### Mean nearest-neighbour distance, density, transverse speed of sound and bulk modulus for a set of crystals of space group Cm that contain sulfur

For 7 crystals of space group Cm that contain sulfur, the mean nearest-neighbour distance, density, transverse speed of sound and bulk modulus were calculated with PET-MAD-S 1.6, using UPET 0.3.1, and are collected in the table that follows.

```
crystal      mean nearest-neighbour distance (Å)  density (g/cm³)  transverse speed of sound (km/s)  bulk modulus (GPa)
ZnCd3Te2SeS                                 2.54              5.4                             1.760                  47
ZnHg2Te2S                                   2.53              7.0                             1.554                  46
Zn4TeS3                                     2.38              4.6                             2.552                  66
Mg2SeS                                      2.48              2.7                             2.602                  52
Cd4TeS3                                     2.58              5.1                             1.689                  52
Hg4TeS3                                     2.59              7.5                             1.294                  47
VGaSb4S10                                   2.36              3.9                             1.881                  25
```

In most cases, the crystals whose transverse speed of sound is higher are those whose density is lower. Consider, as a counterexample, ZnCd3Te2SeS and Cd4TeS3. The transverse speed of sound is 1.760 km/s for ZnCd3Te2SeS and 1.689 km/s for Cd4TeS3, whereas the density is 5.4 g/cm³ and 5.1 g/cm³, so the density of ZnCd3Te2SeS is higher despite its higher transverse speed of sound.